# Calculated elastic constant C12 and elastic constant C11 of crystals of space group P3m1

Here 15 crystals of space group P3m1 are set side by side by their elastic constant C12 and elastic constant C11. Every value was computed with MACE-MPA-0 using MACE.

| crystal | C12 (GPa) | C11 (GPa) |
|---|---|---|
| VWCN | 247 | 543.5 |
| Co5Pd3SiGe3 | 196 | 249.1 |
| CuRu | 170 | 343.2 |
| MgCuO2 | 121 | 180.5 |
| InCoNi2Sb | 118 | 197.0 |
| ScInB4N6 | 116 | 420.9 |
| Sc2AlInN4 | 116 | 221.6 |
| Ag2Pd7Sn3 | 111 | 172.4 |
| CoPd3Te2Se2 | 93 | 118.3 |
| PdPtBiSb | 92 | 136.5 |
| InCuAu | 84 | 131.4 |
| HfSi3Ge2C2 | 83 | 196.7 |
| Si7Sn5 | 53 | 100.5 |
| BeCd5Se3S3 | 38 | 70.6 |
| MgGeBiN | 29 | 59.0 |

MgGeBiN has the lowest elastic constant C11 in the table (59.0 GPa), and VWCN the highest (543.5 GPa). As a rule, crystals with a higher elastic constant C12 here also have a higher elastic constant C11, though the pattern is not without exceptions. Not every crystal follows suit. Although CoPd3Te2Se2 exceeds HfSi3Ge2C2 in elastic constant C12, with 93 GPa against 83 GPa, its elastic constant C11 of 118.3 GPa is lower than that of HfSi3Ge2C2, which is 196.7 GPa. InCoNi2Sb and ScInB4N6 are almost identical in elastic constant C12, at 118 GPa and 116 GPa, yet their elastic constant C11 differs clearly: 197.0 GPa against 420.9 GPa.

Calculations like these do not establish that every crystal listed can be made, and some exist only as theoretical proposals.